### Calculated values of mean nearest-neighbour distance, minimum direct gap, minimum optical phonon frequency and maximum zone-centre phonon frequency without LO shift for crystals that contain indium

The table below lists the mean nearest-neighbour distance, minimum direct gap, minimum optical phonon frequency and maximum zone-centre phonon frequency without LO shift of 10 crystals that contain indium, as they were calculated with PBEsol in VASP 6.6.1.

```
crystal    structure  mean nearest-neighbour distance (Å)  minimum direct gap (eV)  min. optical phonon at Γ (cm⁻¹)  max. phonon at Γ, no LO shift (cm⁻¹)
Al2InAs2P      I-4m2                                 2.46                      1.2                               62                                 397.1
Ga3InP4          R3m                                 2.37                      1.0                               50                                 377.6
YIn5N6         P-3m1                                 2.34                      0.5                               62                                 576.1
ScInN2          Cmmm                                 2.25                      1.2                              115                                 570.5
LaScInN3        Imm2                                 2.23                      0.4                               99                                 491.4
KIn3P2Te2      P-4m2                                 2.72                      0.4                               11                                 302.2
LaAl2InO6        R32                                 1.97                      2.0                             -108                                 744.9
YSc4InN6        C2/m                                 2.23                      1.4                              134                                 613.2
ScAlInN3        I4mm                                 2.08                      0.9                              -93                                 705.0
YInH6O6          P-6                                 1.17                      2.9                              118                                3637.1
```

Where the maximum zone-centre phonon frequency without LO shift was higher, the mean nearest-neighbour distance was mostly smaller. An exception was found in YIn5N6 and LaScInN3. Although the maximum zone-centre phonon frequency without LO shift was higher for YIn5N6 (576.1 cm⁻¹) than for LaScInN3 (491.4 cm⁻¹), the mean nearest-neighbour distance of YIn5N6 was larger: 2.34 Å against 2.23 Å. Among the crystals of the table, KIn3P2Te2 had the largest mean nearest-neighbour distance, at 2.72 Å, and YInH6O6 the smallest, at 1.17 Å. Where the table gave a negative phonon frequency, the mode was imaginary in fact. Its presence meant that this form of the structure was not stable.